Films that contain tantalum: surface energy and density of states near the Fermi level

What follows are the calculated surface energy and density of states near the Fermi level of 13 films that contain tantalum. The method was PBE, and the program was Quantum ESPRESSO.

| crystal | crystal structure | film | surface energy (J/m²) | DOS within 0.2 eV of the Fermi level (states/eV per atom) |
|---|---|---|---|---|
| ZrTaC2(110) | P4/mmm | 6.9 Å | 1.435 | 0.288 |
| HfTa2C3(001) | Immm | 14.4 Å | 3.620 | 0.293 |
| TiTaC2(110) | P4/mmm | 11.0 Å | 1.585 | 0.313 |
| HfTa2NbO8(010) | Imm2 | 3.5 Å | 1.074 | 0.398 |
| TaNb2C3(001) | Immm | 14.3 Å | 2.994 | 0.409 |
| Ta2NbV2C5(010) | Immm | 8.8 Å | 1.348 | 0.479 |
| TaVC2(11-20) | R-3m | 6.2 Å | 3.163 | 0.563 |
| TaNb3O8(010) | Cmmm | 3.5 Å | 1.181 | 0.582 |
| TiTaAlC(11-20) | R3m | 7.7 Å | 2.525 | 0.613 |
| TaW(110) | CsCl type | 11.5 Å | 2.862 | 0.798 |
| TaNb2(001) | Fmmm | 7.0 Å | 2.033 | 1.215 |
| TaV4(110) | C2/m | 8.1 Å | 2.444 | 1.463 |
| TaCo3(111) | Cu3Au type | 6.3 Å | 2.778 | 1.748 |

In this table, the density of states near the Fermi level and the surface energy show no clear relation. Of all the crystals here, HfTa2C3(001) has the highest surface energy, at 3.620 J/m². HfTa2NbO8(010) has the lowest, at 1.074 J/m². Split the table in two. The 5 crystals that contain niobium average 1.726 J/m² in surface energy, and the remaining ones average 2.551 J/m². The density of states near the Fermi level barely separates ZrTaC2(110) (0.288 states/eV per atom) from HfTa2C3(001) (0.293 states/eV per atom). The surface energy does, at 1.435 J/m² and 3.620 J/m².